### Computed elastic constant C12 and maximum zone-centre phonon frequency without LO shift for crystals of three elements

The table below holds the elastic constant C12 and maximum zone-centre phonon frequency without LO shift of 11 crystals of three elements, obtained from PET-OMat-S calculations performed in UPET.

```
crystal            C12 (GPa)  max. phonon at Γ, no LO shift (cm⁻¹)
Sc5FeN6 (P-3m1)          113                                640.82
Hf2Cr3N5 (I4/mmm)        119                                594.49
SiSnP2 (P3m1)             17                                490.59
Li2VS2 (P-4m2)            35                                409.83
TaCo4Mo (F-43m)          145                                371.26
CoCuS2 (R-3m)            102                                295.44
In7As6P (R3)              31                                287.96
Fe2Co7Pd (P3m1)          140                                274.66
CoCuPt (P3m1)            133                                252.75
Cu3AgPt2 (P3m1)          121                                247.03
Mn2ZnCu (P4/mmm)          96                                218.89
```

The highest maximum zone-centre phonon frequency without LO shift belongs to Sc5FeN6 (640.82 cm⁻¹), the lowest to Mn2ZnCu (218.89 cm⁻¹). No consistent trend connects the maximum zone-centre phonon frequency without LO shift with the elastic constant C12 here. A mean maximum zone-centre phonon frequency without LO shift of 253.53 cm⁻¹ is found for the 4 crystals that contain copper, against 438.52 cm⁻¹ for all others.